### Calculated volume per atom and density for a set of crystals of space group R-3m that contain germanium

This screening covered 6 crystals of space group R-3m that contain germanium. Their volume per atom and density were computed with optB86b-vdW in VASP 6.6.1 and are collected in the table. The mean atomic mass column needs no calculation, since it is fixed by the formula of each crystal.

\begin{tabular}{lrrr}
\hline
crystal & volume per atom (Å³) & mean atomic mass (u) & density (g/cm³) \\
\hline
GeC & 12.74 & 42 & 5.517 \\
GeSnSe2 & 24.76 & 87 & 5.857 \\
ZrGeO4 & 10.20 & 38 & 6.183 \\
Ni4SiGe & 12.84 & 56 & 7.233 \\
GeBi2Te4 & 32.45 & 143 & 7.318 \\
Ir4SiGe & 15.43 & 145 & 15.597 \\
\hline
\end{tabular}

Ir4SiGe has the highest density in the set, at 15.597 g/cm³, while the lowest density belongs to GeC, at 5.517 g/cm³. On the whole, the higher the density, the higher the mean atomic mass. Compare ZrGeO4 and GeC. The density of ZrGeO4 (6.183 g/cm³) is higher than that of GeC (5.517 g/cm³), but the mean atomic mass of ZrGeO4 (38 u) is lower than that of GeC (42 u). GeC is less dense than ZrGeO4 even though its atoms are heavier. The reason is the volume per atom: 12.74 Å³ for GeC against 10.20 Å³ for ZrGeO4. Although the density of Ni4SiGe (7.233 g/cm³) is close to that of GeBi2Te4 (7.318 g/cm³), their mean atomic mass differs clearly, at 56 u and 143 u.